The density of states near the Fermi level, surface energy and work function of films that contain tungsten

For 14 films that contain tungsten, the density of states near the Fermi level, surface energy and work function were calculated with PBEsol using VASP, and the results are collected in the following table.

```json
[
  {"crystal": "HfW(110)", "crystal structure": "CsCl type", "film": "14.0 Å", "DOS within 0.2 eV of the Fermi level (states/eV per atom)": 1.42, "surface energy (J/m²)": 2.329, "work function (eV)": 4.440},
  {"crystal": "WMo(100)", "crystal structure": "Cmmm", "film": "7.9 Å", "DOS within 0.2 eV of the Fermi level (states/eV per atom)": 1.28, "surface energy (J/m²)": 4.032, "work function (eV)": 4.168},
  {"crystal": "Ta2NbWMo2(010)", "crystal structure": "Cmm2", "film": "4.6 Å", "DOS within 0.2 eV of the Fermi level (states/eV per atom)": 1.26, "surface energy (J/m²)": 2.856, "work function (eV)": 4.671},
  {"crystal": "W3Mo2(001)", "crystal structure": "C2/m", "film": "5.0 Å", "DOS within 0.2 eV of the Fermi level (states/eV per atom)": 0.98, "surface energy (J/m²)": 3.676, "work function (eV)": 3.927},
  {"crystal": "Ta2WMo2(010)", "crystal structure": "Fmmm", "film": "6.9 Å", "DOS within 0.2 eV of the Fermi level (states/eV per atom)": 0.97, "surface energy (J/m²)": 3.079, "work function (eV)": 4.838},
  {"crystal": "WMo2(001)", "crystal structure": "Fmmm", "film": "6.6 Å", "DOS within 0.2 eV of the Fermi level (states/eV per atom)": 0.94, "surface energy (J/m²)": 3.229, "work function (eV)": 4.760},
  {"crystal": "TaNbW2Si8(010)", "crystal structure": "Cmm2", "film": "4.0 Å", "DOS within 0.2 eV of the Fermi level (states/eV per atom)": 0.92, "surface energy (J/m²)": 2.443, "work function (eV)": 4.450},
  {"crystal": "TiW4(110)", "crystal structure": "C2/m", "film": "8.4 Å", "DOS within 0.2 eV of the Fermi level (states/eV per atom)": 0.84, "surface energy (J/m²)": 3.709, "work function (eV)": 4.458},
  {"crystal": "WMoSi3Ge(010)", "crystal structure": "Amm2", "film": "6.9 Å", "DOS within 0.2 eV of the Fermi level (states/eV per atom)": 0.67, "surface energy (J/m²)": 2.324, "work function (eV)": 4.354},
  {"crystal": "TiAl2W3C2(11-20)", "crystal structure": "P3m1", "film": "6.0 Å", "DOS within 0.2 eV of the Fermi level (states/eV per atom)": 0.67, "surface energy (J/m²)": 2.862, "work function (eV)": 4.039},
  {"crystal": "CrW2MoN4(010)", "crystal structure": "Cm", "film": "7.1 Å", "DOS within 0.2 eV of the Fermi level (states/eV per atom)": 0.58, "surface energy (J/m²)": 2.363, "work function (eV)": 4.551},
  {"crystal": "TaW2C3(11-20)", "crystal structure": "P-6m2", "film": "7.3 Å", "DOS within 0.2 eV of the Fermi level (states/eV per atom)": 0.56, "surface energy (J/m²)": 3.721, "work function (eV)": 4.546},
  {"crystal": "W3Si4Ge2(010)", "crystal structure": "C2/m", "film": "9.2 Å", "DOS within 0.2 eV of the Fermi level (states/eV per atom)": 0.53, "surface energy (J/m²)": 2.293, "work function (eV)": 4.524},
  {"crystal": "ZrTi2WC4(11-20)", "crystal structure": "R-3m", "film": "6.2 Å", "DOS within 0.2 eV of the Fermi level (states/eV per atom)": 0.39, "surface energy (J/m²)": 3.338, "work function (eV)": 3.697}
]
```

As far as this table shows, the surface energy cannot be told from the density of states near the Fermi level. Close in density of states near the Fermi level (1.28 states/eV per atom and 1.26 states/eV per atom), the crystals WMo(100) and Ta2NbWMo2(010) are far apart in surface energy, at 4.032 J/m² and 2.856 J/m².